Maximum zone-centre phonon frequency without LO shift, transverse speed of sound and formation energy for crystals that contain tungsten

The values in the table are not measured but calculated: maximum zone-centre phonon frequency without LO shift, transverse speed of sound and formation energy for 6 crystals that contain tungsten, obtained with MACE-MPA-0 in MACE 0.3.16.

```
crystal      structure  max. phonon at Γ, no LO shift (cm⁻¹)  transverse speed of sound (km/s)  formation energy (eV/atom)
PdPtW             Imm2                                 185.8                             2.738                       −0.26
RuWSi     half-Heusler                                 266.2                             2.757                       −0.12
Zr3W3C5             Cm                                 676.6                             3.605                       −0.50
FeNiW4B4          C2/m                                 625.0                             3.673                       −0.44
Ta6WC7            C2/m                                 609.7                             3.712                       −0.53
TiWSi4            F222                                 391.1                             4.546                       −0.45
```

Crystals with a higher formation energy mostly have a lower transverse speed of sound. Not every pair follows this. Although RuWSi has a higher formation energy than PdPtW (−0.12 eV/atom against −0.26 eV/atom), its transverse speed of sound is higher (2.757 km/s against 2.738 km/s). Of the crystals in the table, TiWSi4 has the highest transverse speed of sound, 4.546 km/s, and PdPtW the lowest, 2.738 km/s.